This section treats 11 crystals of space group Imm2 that contain phosphorus. The table gives their formation energy and shear modulus, each computed with PET-OMat-S in UPET 0.3.1.

```json
[
  {"crystal": "TaNb2P3", "formation energy (eV/atom)": -0.964, "shear modulus (GPa)": 110},
  {"crystal": "Al5As2P3", "formation energy (eV/atom)": -0.565, "shear modulus (GPa)": 44},
  {"crystal": "Al5As3P2", "formation energy (eV/atom)": -0.536, "shear modulus (GPa)": 42},
  {"crystal": "Al7As6P", "formation energy (eV/atom)": -0.499, "shear modulus (GPa)": 41},
  {"crystal": "AlGa4AsP4", "formation energy (eV/atom)": -0.434, "shear modulus (GPa)": 47},
  {"crystal": "Al3SbAsP", "formation energy (eV/atom)": -0.373, "shear modulus (GPa)": 35},
  {"crystal": "Al7Sb4P3", "formation energy (eV/atom)": -0.292, "shear modulus (GPa)": 33},
  {"crystal": "In7AsP6", "formation energy (eV/atom)": -0.230, "shear modulus (GPa)": 30},
  {"crystal": "In5As2P3", "formation energy (eV/atom)": -0.228, "shear modulus (GPa)": 29},
  {"crystal": "Ga2SbAsP2", "formation energy (eV/atom)": -0.085, "shear modulus (GPa)": 24},
  {"crystal": "Ga3SbPN", "formation energy (eV/atom)": -0.054, "shear modulus (GPa)": 34}
]
```

Among these crystals, TaNb2P3 has the highest shear modulus, 110 GPa, and Ga2SbAsP2 the lowest, 24 GPa. Crystals with a higher formation energy mostly have a lower shear modulus. AlGa4AsP4 and Al5As3P2 depart from the trend. With a formation energy of −0.434 eV/atom, AlGa4AsP4 exceeds Al5As3P2 (−0.536 eV/atom), yet the shear modulus of AlGa4AsP4, 47 GPa, is higher than that of Al5As3P2, 42 GPa. For the 8 crystals that contain arsenic, the shear modulus averages 36 GPa. The remaining crystals average 59 GPa. Such calculations do not establish that all of these crystals can be made, and some of them have so far appeared only on paper.